Results for crystals with the wurtzite structure: band gaps

The following table gives the band gaps of 7 crystals with the wurtzite structure, as calculated in GPAW 26.7.0 with PBEsol+D3. All calculations used structures that had been relaxed beforehand with r2SCAN. The mean atomic mass is taken from the formula of each crystal and was not calculated.

```
crystal  mean atomic mass (u)  band gap (eV)
MgTe                     76.0           2.36
GaAs                     72.3           0.44
CdO                      64.2           0.00
MgSe                     51.6           2.54
AlP                      29.0           1.82
BeS                      20.5           4.63
AlN                      20.5           4.19
```

In most cases, a larger band gap goes together with a lower mean atomic mass. One exception: MgTe has a larger band gap than CdO (2.36 eV against 0.00 eV), while the mean atomic mass of MgTe is higher (76.0 u against 64.2 u). At the upper end of the band gap values is BeS, with 4.63 eV. At the lower end is CdO, with 0.00 eV.